Tabulated elastic constant C33 and elastic constant C44 of crystals of three elements

For 18 crystals of three elements, the elastic constant C33 and elastic constant C44 were calculated with SevenNet-0 in SevenNet 0.13.0. The results are given in the following table.

| crystal | structure | C33 (GPa) | C44 (GPa) |
|---|---|---|---|
| NbCo2Ru | P4/mmm | 250 | 75.88 |
| CrFeO3 | R3c | 227 | 70.21 |
| MgGeO3 | R-3 | 272 | 69.45 |
| Nb4NiSn | P4/mcc | 262 | 42.78 |
| Al2CuIr | P4/mmm | 204 | 39.83 |
| ZrHf4Al3 | P-6m2 | 148 | 34.21 |
| Fe2Co3Au3 | P-4m2 | 195 | 33.04 |
| Y2Al8Co | P4/mmm | 132 | 31.36 |
| ThGeTe | I4/mmm | 85 | 30.73 |
| CaAgP | P-62m | 107 | 20.67 |
| Na4RuO4 | I4/m | 91 | 17.41 |
| AlIn4Sb5 | I-4 | 53 | 14.88 |
| GaAgO2 | R-3m | 342 | 14.21 |
| TiSn3Se8 | R-3m | 44 | 9.67 |
| Cd5Te4Se | R3m | 54 | 8.77 |
| Y2CoSn8 | P4/mmm | 75 | 5.91 |
| K5NaTe3 | P-62m | 47 | 4.55 |
| Rb2IBr | P4/mmm | 26 | 3.26 |

- The data indicate that elastic constant C44 and elastic constant C33 tend to increase together. A higher elastic constant C44 is mostly accompanied by a higher elastic constant C33.
- The tendency is not followed by ZrHf4Al3 and GaAgO2. Here ZrHf4Al3 has the higher elastic constant C44, 34.21 GPa compared with 14.21 GPa, while its elastic constant C33 of 148 GPa is lower than the value of 342 GPa for GaAgO2.
- The elastic constant C33 ranges from 26 GPa for Rb2IBr to 342 GPa for GaAgO2.
- The 4 crystals that contain oxygen have a mean elastic constant C33 of 233 GPa, compared with 120 GPa for the remaining crystals.